# Change in volume per atom and substitution energy for point defects in crystals that contain arsenic

Below are 8 point defects in crystals that contain arsenic with their change in volume per atom and substitution energy. All values come from SevenNet-l3i5 calculations run in SevenNet.

| crystal | crystal structure | defect | change in volume (%) | substitution energy (eV) |
|---|---|---|---|---|
| AlIn5As6 | Cm | Zn-doped, cell of 24 atoms | -2.215 | -0.13 |
| SrPdPtAs2 | Cmme | Co-doped, cell of 30 atoms | -1.857 | 0.51 |
| Al4Ga2Sb5As | P3m1 | Mg-doped, cell of 48 atoms | 0.715 | -0.13 |
| Nb2AsP | Cm | Ti-doped, cell of 24 atoms | -0.257 | -0.37 |
| Ga3Sb2As | Imm2 | Ge-doped, cell of 30 atoms | 0.724 | 0.80 |
| In4AsP3 | Cm | Cd-doped, cell of 32 atoms | -0.258 | 0.21 |
| GaInAsP | Cm | S-doped, cell of 32 atoms | 0.414 | -0.33 |
| Cu8SbAs3 | Amm2 | Sn-doped, cell of 24 atoms | 1.722 | 0.00 |

We see no clear link between the change in volume per atom and the substitution energy among these crystals. The highest substitution energy in the table belongs to Ge-doped Ga3Sb2As (0.80 eV), the lowest to Ti-doped Nb2AsP (-0.37 eV). Energies of the neutral defects here are computed for atoms taken from or given to the pure elements.